The table below lists the Fermi velocity and lattice parameter a of 11 crystals with the Heusler structure, all calculated with WC in GPAW.

\begin{tabular}{lrr}
\hline
crystal & mean Fermi velocity (×10⁵ m/s) & a (Å) \\
\hline
LiMg2Tl & 7.1 & 6.910 \\
LiIn2Rh & 9.0 & 6.447 \\
LiSc2Co & 3.8 & 6.361 \\
ZrCu2Hg & 5.6 & 6.321 \\
ZrAlCu2 & 7.1 & 6.181 \\
MnGaPt2 & 6.1 & 6.155 \\
LiGa2Rh & 8.1 & 6.024 \\
LiAl2Rh & 8.1 & 6.009 \\
BeGaPt2 & 7.3 & 5.966 \\
LiZn2Rh & 8.6 & 5.960 \\
AlFe2Mo & 1.8 & 5.804 \\
\hline
\end{tabular}

At the top end of the lattice parameter a values sits LiMg2Tl with 6.910 Å. At the bottom end is AlFe2Mo with 5.804 Å. In this table, the lattice parameter a shows no clear dependence on the Fermi velocity. For LiAl2Rh 6.009 Å, LiGa2Rh 6.024 Å, LiIn2Rh 6.447 Å, which differ only in one element taken further down the same group, each step brings an increase in the lattice parameter a. Splitting the table, we find a mean lattice parameter a of 5.998 Å for the 3 crystals that contain aluminium and of 6.268 Å for all others.